### Crystals that contain sulfur: calculated minimum direct gaps

We calculate the minimum direct gaps of 10 crystals that contain sulfur with GLLB-SC, using GPAW, and collect the results in the table below. You start from structures that were already relaxed with rVV10. The formula alone fixes the mean atomic mass, so this column does not come from the calculations.

| crystal | structure | minimum direct gap (eV) | mean atomic mass (u) |
|---|---|---|---|
| Sn3Pb3Te3SeS2 | Cm | 0.806 | 125.30 |
| WMoTe3S | P3m1 | 0.797 | 115.77 |
| Sn4Se3S | Pm | 1.534 | 92.98 |
| SnBiSbS4 | R3m | 1.109 | 82.53 |
| GeSnSeS | Pm | 1.538 | 75.59 |
| W2MoS6 | Cm | 1.985 | 72.89 |
| Mo2TeS3 | P3m1 | 0.775 | 69.28 |
| WMoS4 | P-6m2 | 1.663 | 68.01 |
| Ge2SeS | P2_1/m | 2.079 | 64.07 |
| GeS | Pnma | 2.296 | 52.34 |

The minimum direct gap is largest for GeS, at 2.296 eV, and smallest for Mo2TeS3, at 0.775 eV. As the minimum direct gap rises, the mean atomic mass tends to fall. Compare Sn4Se3S and Mo2TeS3: the minimum direct gap is 1.534 eV for Sn4Se3S and 0.775 eV for Mo2TeS3, while the mean atomic mass is 92.98 u and 69.28 u. So Sn4Se3S has the larger minimum direct gap but a higher mean atomic mass. Split the table into the 3 crystals that contain tellurium and the rest. The mean minimum direct gap is 0.793 eV in the first group and 1.743 eV in the second.